# Calculated band gap, electronic permittivity, static permittivity and mean nearest-neighbour distance for crystals that contain calcium

For 6 crystals that contain calcium, the band gap, electronic permittivity, static permittivity and mean nearest-neighbour distance below were calculated with PBEsol in Quantum ESPRESSO 7.5.

```
crystal   structure  band gap (eV)  electronic relative permittivity  static relative permittivity  mean nearest-neighbour distance (Å)
CaC2           C2/m            2.0                               4.1                             9                               1.6854
Ca3WO6          R-3            3.4                               4.0                            14                               2.0383
Ba2CaWO6       I4/m            2.9                               4.6                            27                               2.1347
CaLiN          Pnma            1.5                               5.9                            13                               2.1810
Ca3P2         P-3m1            0.9                               7.8                            17                               2.8598
CaBr2          Pnnm            4.5                               3.3                             8                               2.8645
```

As a rule, a larger band gap goes with a lower electronic permittivity in this table. One exception: Ba2CaWO6 has a larger band gap than CaC2 (2.9 eV against 2.0 eV), while its electronic permittivity is higher (4.6 against 4.1).